# Calculated band gaps of crystals of space group Pm

We consider 14 crystals of space group Pm. Their band gaps were calculated at the HSE06@PBE level with GPAW and are listed in the table. The crystal structures had been relaxed with PBEsol before these calculations. Unlike the other columns, the mean atomic mass is fixed by the formula and was not calculated. Whether each of these crystals can actually be made is not shown by such calculations. Some of them are known only on paper.

| crystal | mean atomic mass (u) | band gap (eV) |
|---|---|---|
| AlGa5Sb6 | 92.18 | 0.84 |
| GaAlSb2 | 85.06 | 1.09 |
| Al5InSb6 | 81.69 | 1.63 |
| Mg2ZnHgS4 | 55.35 | 2.35 |
| CaZn2CdO4 | 43.41 | 2.40 |
| YAl2Ga4InN8 | 40.54 | 2.63 |
| Mg4Te3Se | 69.87 | 2.87 |
| ZrSi2N4 | 29.06 | 3.38 |
| TaNbBi2O8 | 68.32 | 3.46 |
| ZrHfPb2O6 | 78.01 | 3.74 |
| Al2GaInO6 | 33.45 | 4.22 |
| Mg3Zn3W2N8 | 46.80 | 4.31 |
| Al7GaN8 | 23.17 | 5.20 |
| Sr2SeSO6 | 38.23 | 5.21 |

Crystals with a higher mean atomic mass tend to have a smaller band gap, although the trend is not strict. An example that departs from the trend is ZrHfPb2O6. Its mean atomic mass of 78.01 u lies above the 43.41 u of CaZn2CdO4, yet its band gap is larger: 3.74 eV against 2.40 eV. Mg3Zn3W2N8 and ZrSi2N4 also depart from the trend. Although Mg3Zn3W2N8 has the higher mean atomic mass of the two, 46.80 u compared with 29.06 u, its band gap is larger, 4.31 eV against 3.38 eV.